**Calculated mean nearest-neighbour distance and band gap of crystals that contain oxygen**

The table lists the mean nearest-neighbour distance and band gap of 9 crystals that contain oxygen. All values were calculated with optB86b-vdW in VASP. The results do not establish that all of these crystals can be made. Several may exist only on paper.

| crystal | structure | mean nearest-neighbour distance (Å) | band gap (eV) |
|---|---|---|---|
| ZrSiO4 | F-43m | 1.69 | 4.655 |
| Si3GeO8 | P2/m | 1.80 | 3.781 |
| Li2GaRhO4 | P-3m1 | 1.84 | 0.662 |
| LiNbO3 | R-3 | 1.94 | 3.911 |
| HfSnO4 | I4_1/a | 2.02 | 3.008 |
| TiPbSO2 | Amm2 | 2.13 | 1.084 |
| Ba2HfGeO6 | P4/mmm | 2.15 | 1.462 |
| PbO | Pmn2_1 | 2.25 | 1.692 |
| CdO | rock salt | 2.37 | 0.000 |

The table shows a tendency. A larger band gap usually comes with a smaller mean nearest-neighbour distance. An exception appears with PbO and Li2GaRhO4. With 1.692 eV, PbO has the larger band gap, while Li2GaRhO4 has 0.662 eV. The mean nearest-neighbour distance of PbO, 2.25 Å, is larger than the 1.84 Å of Li2GaRhO4. Sorted by mean nearest-neighbour distance, the table starts with ZrSiO4 at 1.69 Å. It ends with CdO at 2.37 Å.